The values in this table were calculated, not taken from elsewhere: band gap on the k-point mesh, net spin moment per atom and volume per atom for 11 crystals that contain chromium, from PBE+U runs in VASP. Zero stands for any gap under 0.1 eV.

```
crystal,gap on the k-point mesh (eV),net moment per atom (μB),volume per atom (Å³)
NaCrSiO4 (P2_13),1.9,0.4,15.55
Cr2FePtO6 (Cmmm),0.0,1.0,11.14
Cr2Rh2O7 (Fd-3m),0.0,0.4,10.06
ZnCrAg2F7 (Imma),1.7,0.3,14.08
Rb2LiCr3F12 (R-3m),3.1,0.5,15.56
VMnCr2O8 (C2/m),0.3,0.7,12.29
KCr11O17 (R3m),0.0,1.1,12.91
Na6TiCr2F18 (P321),1.9,0.1,14.40
Sr3Cr2WO9 (P6_3/mmc),2.9,0.0,12.91
ZnCrCdO4 (P4_322),0.6,0.3,11.96
MnCr5O12 (C2),0.5,0.7,13.50
```

There was a general tendency for a larger volume per atom to go with a larger band gap on the k-point mesh. One exception was ZnCrAg2F7: its volume per atom was larger than that of Sr3Cr2WO9 (14.08 Å³ against 12.91 Å³), yet its band gap on the k-point mesh was smaller (1.7 eV against 2.9 eV). Taking only the 3 crystals that contain fluorine, I got a mean band gap on the k-point mesh of 2.2 eV. The others gave a mean of 0.8 eV.

Whether all of these crystals can be made was not something the calculations could show, and a few exist only on paper.